Mean nearest-neighbour distance and band gap of crystals of space group C2

For 14 crystals of space group C2, mean nearest-neighbour distance and band gap were calculated with r2SCAN in VASP 6.6.1 and are tabulated below.

```
crystal	mean nearest-neighbour distance (Å)	band gap (eV)
B3AsO6	1.409	5.138
ZnCuAgSnSe4	2.474	0.187
BeAg2SiS4	2.174	1.611
Zr6TiGeO16	1.962	3.998
Zr2HfTiS6O2	2.208	0.973
Si8Ge3Sn	2.399	0.633
Ti4Al3Si4Ge	2.588	0.000
ZrHf5S2	2.442	0.000
ZrSi2GeO8	1.659	5.268
TaNbP2	2.532	0.000
Zn4SiGe3As8	2.396	0.000
Si2GeSnO8	1.660	4.114
Zn2Sn2SbP3	2.448	0.657
Si2GeCO8	1.533	5.448
```

Extremes of mean nearest-neighbour distance: Ti4Al3Si4Ge at 2.588 Å and B3AsO6 at 1.409 Å. Crystals with a larger mean nearest-neighbour distance mostly have a smaller band gap. The trend does not hold for Zn2Sn2SbP3 and Zn4SiGe3As8: with a larger mean nearest-neighbour distance (2.448 Å against 2.396 Å), Zn2Sn2SbP3 has a larger band gap (0.657 eV against 0.000 eV).

Some of these crystals exist only on paper, and calculations of this kind do not show whether all can be made.